Listed below are 9 crystals of space group I4/mmm that contain copper together with their density of states near the Fermi level and mean nearest-neighbour distance. The values come from PBEsol calculations performed in VASP 6.6.1.

| crystal | DOS within 0.2 eV of the Fermi level (states/eV per atom) | mean nearest-neighbour distance (Å) |
|---|---|---|
| Cu | 0.30 | 2.4595 |
| Sr2CuCl2O2 | 0.12 | 2.3990 |
| Mg4CuSe5 | 0.32 | 2.6369 |
| Zr2Cu | 0.60 | 2.8221 |
| BaCu2As2 | 0.44 | 2.6364 |
| Gd2CuS4 | 0.19 | 2.4599 |
| Ta2Cu3 | 0.81 | 2.6314 |
| InCu2 | 0.23 | 2.5941 |
| Al3Cu4 | 0.20 | 2.5133 |

Crystals with a higher density of states near the Fermi level tend to have a larger mean nearest-neighbour distance as well, although the trend is not without exceptions. The trend does not hold for Cu and Al3Cu4. Although the density of states near the Fermi level of Cu is higher (0.30 states/eV per atom compared with 0.20 states/eV per atom), its mean nearest-neighbour distance of 2.4595 Å is smaller than the 2.5133 Å of Al3Cu4. The mean nearest-neighbour distance is largest for Zr2Cu and smallest for Sr2CuCl2O2, with values of 2.8221 Å and 2.3990 Å respectively.